The data set covers 9 films with (110) faces. For each of them it gives the work function, density of states near the Fermi level and mean nearest-neighbour distance, calculated with PBEsol using Quantum ESPRESSO 7.5.

| crystal | crystal structure | film | work function (eV) | DOS within 0.2 eV of the Fermi level (states/eV per atom) | mean nearest-neighbour distance (Å) |
|---|---|---|---|---|---|
| CaHg(110) | CsCl type | 15.8 Å | 3.25 | 0.65 | 3.18 |
| LaNi2SiGe(110) | I4mm | 4.1 Å | 3.85 | 0.76 | 2.37 |
| ScCd(110) | CsCl type | 9.9 Å | 3.93 | 1.43 | 3.00 |
| Al2Pt(110) | antifluorite | 8.3 Å | 4.54 | 0.43 | 2.50 |
| VZn2Au(110) | P4/mmm | 7.7 Å | 4.56 | 0.54 | 2.62 |
| TaMn2Al(110) | Heusler | 4.2 Å | 4.56 | 0.81 | 2.43 |
| Al2CoAg(110) | P4/mmm | 6.0 Å | 4.80 | 0.70 | 2.52 |
| FeW3(110) | Fm-3m | 6.5 Å | 4.92 | 0.98 | 2.60 |
| W(110) | bcc | 9.0 Å | 4.96 | 0.70 | 2.67 |

The largest work function in the table belongs to W(110), at 4.96 eV, and the smallest to CaHg(110), at 3.25 eV. Knowing the density of states near the Fermi level of a crystal here says little about its work function.